I used GPAW 26.7.0 with r2SCAN to calculate the formation energies of 16 crystals that contain indium. The table collects the results. The mean atomic mass in the table is not a calculated result. It follows from the formula.

```
crystal	structure	formation energy (eV/atom)	mean atomic mass (u)
Sc2AlInO6	R3	-3.15	33
YSc2In2N5	Cmmm	-1.17	48
ScIn3N4	Pm	-0.54	56
AlIn3As2N2	C2	-0.33	69
Al2GaInSe6	P-3m1	-0.68	71
AlIn2SbP2	Imm2	-0.35	73
In2Ag2TeS3	C2	-0.52	84
KIn6Cu4	P-6m2	-0.07	89
Ga3InSb2As2	Amm2	-0.29	90
InCuAg	P-6m2	0.06	95
In3Sb2P	I4/mmm	-0.02	103
In6Se	R-3m	-0.09	110
GaInTe2	R-3m	-0.31	110
La2In8Co	P4/mmm	-0.43	114
InAg4Au2Sn	P3m1	0.05	132
In5Pb3	C222	0.01	149
```

The formation energy ranges from −3.15 eV/atom for Sc2AlInO6 to 0.06 eV/atom for InCuAg. Where the formation energy is higher, the mean atomic mass tends to be higher too.

One deviation concerns KIn6Cu4 and La2In8Co: with −0.07 eV/atom against −0.43 eV/atom, KIn6Cu4 has the higher formation energy, yet its mean atomic mass, 89 u, is lower than the 114 u of La2In8Co. A mean formation energy of −1.62 eV/atom is found for the 3 crystals that contain scandium, against −0.23 eV/atom for the remaining ones.